# Table of defect formation energy and maximum shift of a host atom for point defects in crystals that contain phosphorus

Calculated values only: defect formation energy and maximum shift of a host atom of 9 point defects in crystals that contain phosphorus, obtained with UPET at the PET-MAD-S 1.6 level.

| crystal | crystal structure | defect | defect formation energy (eV) | max. shift of a host atom (Å) |
|---|---|---|---|---|
| HfCu2P2 | P-3m1 | Cu interstitial, cell of 31 atoms | 0.8 | 0.10 |
| WP | WC type | W vacancy, cell of 35 atoms | -0.5 | 0.08 |
| Ca2Be4As3P | Cm | P vacancy, cell of 49 atoms | 4.0 | 0.37 |
| NbPS | Immm | P interstitial, cell of 31 atoms | 4.3 | 1.31 |
| InB4Sb4P | I-4 | In interstitial, cell of 31 atoms | 4.7 | 1.06 |
| TaNbP2 | Cm | Kr interstitial, cell of 37 atoms | 12.6 | 1.78 |
| Sc7P3 | P6_3mc | Sc interstitial, cell of 41 atoms | 3.9 | 0.63 |
| ZnGeP2 | I-42d | Cu interstitial, cell of 33 atoms | 1.4 | 0.11 |
| Al2SbP | R3m | F interstitial, cell of 29 atoms | -3.4 | 0.35 |

Between the F interstitial in Al2SbP (-3.4 eV) and the Kr interstitial in TaNbP2 (12.6 eV) lies the whole spread of defect formation energy in this table. The defect formation energy mostly follows the maximum shift of a host atom: the larger the one, the higher the other, with some exceptions. Not every pair fits. The F interstitial in Al2SbP has 0.35 Å for the maximum shift of a host atom and the Cu interstitial in HfCu2P2 has 0.10 Å, but the defect formation energy of the F interstitial in Al2SbP (-3.4 eV) is lower than that of the Cu interstitial in HfCu2P2 (0.8 eV). Neutral defects only. Atoms are exchanged with the pure elements in computing the energies.